The table lists the distance to the site's neighbours and change in volume per atom of 13 point defects in crystals that contain silicon, calculated with r2SCAN in the unnamed code.

| crystal | crystal structure | defect | mean distance to neighbours (Å) | change in volume (%) |
|---|---|---|---|---|
| Si | Ia-3 | C-doped, cell of 64 atoms | 2.01 | -1.9 |
| Si12Ge3Sn | Cm | P-doped, cell of 48 atoms | 2.35 | -0.6 |
| Si5Sn3 | Pmm2 | Ga-doped, cell of 32 atoms | 2.42 | -1.5 |
| Co2NiSi6 | I4/mmm | Pt-doped, cell of 36 atoms | 2.45 | 1.9 |
| ZnSiAs2 | R3m | 25% Ga | 2.45 | 1.0 |
| Co3Si | P6_3/mmc | Ge-doped, cell of 24 atoms | 2.46 | 1.0 |
| CaSi2 | R-3m | 3.12% Sb, −1.2% biaxial strain in the (0001) plane | 2.58 | 0.5 |
| TiNiSi2 | Pmmm | Co-doped, cell of 32 atoms | 2.59 | 0.1 |
| PtIrSi2 | Pmn2_1 | 25% Ru | 2.64 | -0.5 |
| W4Si5Ge3 | Amm2 | As-doped, cell of 24 atoms | 2.69 | 0.2 |
| TiSi | Cmmm | Zr-doped, cell of 32 atoms | 2.84 | 1.8 |
| ZnAg2SiTe4 | I-4 | 20% Sb | 2.88 | 2.0 |
| ZrCo2Si2 | I4/mmm | Bi-doped, cell of 25 atoms | 3.00 | 2.6 |

The distance to the site's neighbours ranges from 2.01 Å for C-doped Si to 3.00 Å for Bi-doped ZrCo2Si2. In most cases, where the distance to the site's neighbours is larger, the change in volume per atom is larger too. As-doped W4Si5Ge3 and Pt-doped Co2NiSi6 go against this tendency: As-doped W4Si5Ge3 has the larger distance to the site's neighbours of the two (2.69 Å against 2.45 Å), yet its change in volume per atom, 0.2 %, is smaller than that of Pt-doped Co2NiSi6, 1.9 %. For Ga-doped Si5Sn3 and ZnSiAs2 with 25% Ga, the distance to the site's neighbours is almost the same (2.42 Å and 2.45 Å), while the change in volume per atom is -1.5 % for the first and 1.0 % for the second.